**Minimum direct gap and effective hole mass of crystals that contain sulfur**

The table lists minimum direct gap and effective hole mass for 6 crystals that contain sulfur. We compute every value with vdW-DF-C09, running SIESTA 5.4.2. The geometry comes from another method: we relax each crystal structure with r2SCAN+D3(BJ) before computing anything else.

| crystal | minimum direct gap (eV) | hole mass (mₑ) |
|---|---|---|
| TiPtS4 (P2/m) | 0.57 | 0.5 |
| ZrHf2TiS8 (P2/m) | 0.59 | 0.7 |
| W2TeS3 (Pmc2_1) | 1.34 | 0.9 |
| TaReMo2S8 (Pmm2) | 1.43 | 0.7 |
| Mg2In2Te2S3 (P-3m1) | 1.51 | 0.3 |
| WMo3S8 (Pmm2) | 1.51 | 0.7 |

W2TeS3 has the largest effective hole mass in the table, 0.9 mₑ, and Mg2In2Te2S3 has the smallest, 0.3 mₑ. Minimum direct gap goes up and down with no clear relation to effective hole mass in these crystals.